**Computed band gap, effective electron mass and volume per atom across crystals of space group I-4m2 that contain phosphorus**

The table below lists the band gap, effective electron mass and volume per atom of 8 crystals of space group I-4m2 that contain phosphorus. All values were calculated with LAK in VASP.

| crystal | band gap (eV) | electron mass (mₑ) | volume per atom (Å³) |
|---|---|---|---|
| In5As4P | 0.4 | 0.03 | 29.3 |
| In3As2P | 0.6 | 0.04 | 28.8 |
| Ga5As4P | 1.3 | 0.07 | 23.3 |
| In5AsP4 | 1.1 | 0.08 | 27.3 |
| Ga3As2P | 1.5 | 0.08 | 22.9 |
| Ga2In3P5 | 1.6 | 0.12 | 24.3 |
| Al2In3P5 | 2.1 | 0.22 | 24.2 |
| Ga2BP3 | 1.3 | 0.38 | 17.7 |

There is a general tendency for a larger band gap to go with a larger effective electron mass. Do not expect it to hold for every pair. Ga2In3P5 runs against this trend. Its band gap is larger than that of Ga2BP3 (1.6 eV against 1.3 eV), yet its effective electron mass is smaller (0.12 mₑ against 0.38 mₑ).